Calculated values of Debye temperature, Young's modulus and longitudinal speed of sound for 11 crystals that contain oxygen are collected in the table. The calculations used MACE-MPA-0 in MACE.

```
crystal              elastic Debye temperature (K)  Young's modulus (GPa)  longitudinal speed of sound (km/s)
ZnHgC2O6 (R-3)                              306.63                     66                               4.807
TiIrO4 (Cmmm)                               460.05                    192                               6.309
Ca3CO (Pm-3m)                               447.84                     82                               5.941
MgZn2CdSi2O8 (C2/m)                         543.46                    172                               7.047
Ca4ZnO5 (I4/m)                              566.65                    158                               7.107
Sr3Ti2SnO9 (P-3m1)                          596.27                    240                               7.315
MgZn3Cd2O6 (P1)                             331.41                     83                               5.178
La4ZrSi2O12 (R-3)                           457.92                    171                               6.220
TiSiN2O (Cm)                                605.47                    142                               7.563
BaSc2SnO6 (R3)                              457.84                    150                               6.187
Ga2CuAgO4 (P-6m2)                           414.84                    139                               5.610
```

The longitudinal speed of sound and the Young's modulus tend to rise together: a crystal whose longitudinal speed of sound is higher usually has a higher Young's modulus. Compare TiSiN2O with TiIrO4: TiSiN2O has the higher longitudinal speed of sound, 7.563 km/s against 6.309 km/s, and still its Young's modulus (142 GPa) is lower than that of TiIrO4 (192 GPa). At the top of the range, Sr3Ti2SnO9 reaches a Young's modulus of 240 GPa. At the bottom stands ZnHgC2O6 with 66 GPa.